## Band gaps of crystals that contain carbon

Calculated values of the band gaps for 6 crystals that contain carbon are collected in the table. The calculations used revPBE in PySCF 2.15.1. The crystal structures were relaxed beforehand with PBEsol, a different method from the one used for these values. The mean atomic mass is not a result of the calculations. It follows directly from the formula.

```json
[
  {"crystal": "TaC", "structure": "rock salt", "mean atomic mass (u)": 96, "band gap (eV)": 0.0},
  {"crystal": "Li2PdC2", "structure": "P-3m1", "mean atomic mass (u)": 29, "band gap (eV)": 0.0},
  {"crystal": "WC", "structure": "zinc blende", "mean atomic mass (u)": 98, "band gap (eV)": 0.0},
  {"crystal": "Na2PdC2", "structure": "P-3m1", "mean atomic mass (u)": 35, "band gap (eV)": 0.8},
  {"crystal": "Rb2PtC2", "structure": "P-3m1", "mean atomic mass (u)": 78, "band gap (eV)": 1.1},
  {"crystal": "K2PdC2", "structure": "P-3m1", "mean atomic mass (u)": 42, "band gap (eV)": 1.4}
]
```

For Li2PdC2 0.0 eV, Na2PdC2 0.8 eV, K2PdC2 1.4 eV, where a single element moves down its group, the band gap rises every time. No clear connection between band gap and mean atomic mass appears among the crystals listed.

Compared with measurement, band gaps from revPBE are usually too small.